### Point defects in crystals that contain antimony compared by outward shift of the neighbours, maximum shift of a host atom and defect formation energy

This table collects 7 point defects in crystals that contain antimony together with their outward shift of the neighbours, maximum shift of a host atom and defect formation energy. The values come from calculations with PBE, run in GPAW.

| crystal | crystal structure | defect | mean outward shift of neighbours (Å) | max. shift of a host atom (Å) | defect formation energy (eV) |
|---|---|---|---|---|---|
| SnSb2Te4 | – | Sb-on-Sn antisite, sheet, cell of 28 atoms | 0.0 | 0.045 | 0.9 |
| GaInSbAs | R3m | Ga-on-In antisite, cell of 28 atoms | -0.1 | 0.127 | 0.0 |
| Ga2SbAs | P3m1 | Sb-on-As antisite, cell of 36 atoms | 0.1 | 0.149 | 0.3 |
| Ga2InSb3 | P3m1 | Ga-on-In antisite, cell of 24 atoms | -0.1 | 0.141 | -0.2 |
| Ga4SbAs3 | P-43m | As-on-Sb antisite, cell of 32 atoms | -0.1 | 0.121 | -0.5 |
| Li3Sb | Fm-3m | Sb vacancy, cell of 31 atoms | -0.1 | 0.173 | 0.9 |
| Al2In4Sb3As3 | Cm | Sb-on-Al antisite (next to 3 As and 1 Sb), cell of 24 atoms | 0.2 | 0.257 | 1.5 |

Crystals with a larger outward shift of the neighbours mostly have a higher defect formation energy as well. The trend is not followed by the Sb-on-As antisite in Ga2SbAs and the Sb vacancy in Li3Sb. The outward shift of the neighbours of the Sb-on-As antisite in Ga2SbAs is larger (0.1 Å, against -0.1 Å for the Sb vacancy in Li3Sb), while the defect formation energy of the Sb-on-As antisite in Ga2SbAs, at 0.3 eV, is lower than the 0.9 eV of the Sb vacancy in Li3Sb. Of all the crystals in the table, the Sb-on-Al antisite in Al2In4Sb3As3 has the highest defect formation energy, 1.5 eV, and the As-on-Sb antisite in Ga4SbAs3 has the lowest, -0.5 eV.

The defect energies are for neutral defects, with atoms exchanged with the pure elements.